Results for elemental crystals: calculated Debye temperature and mean nearest-neighbour distance

This table reports calculated Debye temperature and mean nearest-neighbour distance for 10 elemental crystals. All values come from PET-OMAD-S calculations performed in UPET.

| crystal | elastic Debye temperature (K) | mean nearest-neighbour distance (Å) |
|---|---|---|
| Ca (I4/mmm) | 218 | 3.8528 |
| Y (hcp) | 224 | 3.4800 |
| Bi (Pm-3m) | 146 | 3.2184 |
| Pd (hcp) | 232 | 2.7194 |
| Ge (Pm-3m) | 255 | 2.6618 |
| Cu (R-3m) | 355 | 2.5181 |
| Ge (diamond) | 318 | 2.4559 |
| Si (Ia-3) | 491 | 2.3393 |
| Be (fcc) | 1269 | 2.2376 |
| C (diamond) | 2108 | 1.5392 |

In the majority of cases, the crystals of higher Debye temperature are those of smaller mean nearest-neighbour distance. Ca and Bi go against this tendency. Ca has the higher Debye temperature of the two (218 K against 146 K). Yet its mean nearest-neighbour distance is larger: 3.8528 Å against 3.2184 Å. The mean nearest-neighbour distance ranges from 1.5392 Å for C to 3.8528 Å for Ca.